Calculated formation energy, shear modulus, elastic constant C13 and bulk modulus of crystals that contain cobalt

The following table reports the formation energy, shear modulus, elastic constant C13 and bulk modulus of 11 crystals that contain cobalt. All values were computed at the SevenNet-0 level with SevenNet.

```
crystal     structure  formation energy (eV/atom)  shear modulus (GPa)  C13 (GPa)  bulk modulus (GPa)
MnFe3Co2        P-3m1                       −0.05                 57.6      −25.6               84.10
KCo2SbAs         I4mm                       −0.30                 15.7       31.1               40.06
MnCo3           P-6m2                        0.03                 94.5       88.3              208.73
FeCo2Ni          P3m1                        0.07                 85.0      100.8              188.69
CoNi3Pd4         R-3m                        0.08                 51.5      109.6              159.91
ZnFeCo2        P4/mmm                       −0.04                 57.4      121.5              142.58
Fe2CoPd        P4/mmm                        0.02                 44.5      126.6              140.89
TiNb2Co8Mo       P3m1                       −0.20                 48.5      167.1              210.38
FeCo3Ni3Pd      P-4m2                        0.05                 57.5      185.6              204.36
TiTaCo3Ru3      P-4m2                       −0.22                 38.0      193.3              216.53
TaAlCoIr         P4mm                       −0.64                 42.5      279.8              292.54
```

The shear modulus tends to be higher where the formation energy is higher, although the trend is not strict. Not all crystals follow this pattern. The formation energy is higher for CoNi3Pd4 (0.08 eV/atom) than for MnFe3Co2 (−0.05 eV/atom), whereas the shear modulus of CoNi3Pd4 (51.5 GPa) is lower than that of MnFe3Co2 (57.6 GPa).